Minimum direct gaps across a set of crystals that contain tungsten

We calculated the minimum direct gaps of 15 crystals that contain tungsten with HSE06@PBE, running the calculations in GPAW 26.7.0. The table gathers the results. Before these calculations, the crystal structures had been relaxed with a different method, PBEsol. Note the difference in origin: the mean atomic mass follows from the formula, not from the calculations.

```
crystal	structure	mean atomic mass (u)	minimum direct gap (eV)
WO3	P-42_1m	58.0	2.71
Ba2ZnWO6	Fm-3m	62.0	4.91
La2WO6	I-42m	62.0	6.08
Zn6WTeN8	Pm	51.0	2.70
WMoO6	P4/nmm	47.0	1.81
ZnWPb2O6	Fm-3m	76.0	3.85
WSiO5	I4mm	41.7	3.59
Li2ZrWO6	R3	38.5	5.08
WSnO4	Pnna	61.1	1.93
WMoS6	P2_1	59.0	1.52
CsNbWO6	Imma	56.2	4.68
Li2WSnO6	P4/m	41.2	4.24
MgHgW2O8	P2	60.0	4.24
Li2HfWO6	P4/m	47.2	4.06
WMo2TeO12	Cm	43.5	2.36
```

The largest minimum direct gap belongs to La2WO6 (6.08 eV), the smallest to WMoS6 (1.52 eV). Plotting minimum direct gap against mean atomic mass for these crystals would give no clear trend. Even with nearly equal mean atomic mass, at 47.0 u for WMoO6 and 47.2 u for Li2HfWO6, the two crystals differ clearly in minimum direct gap, which is 1.81 eV and 4.06 eV. Group the crystals by whether they contain molybdenum. The 3 that do have a mean minimum direct gap of 1.90 eV, the others one of 4.01 eV.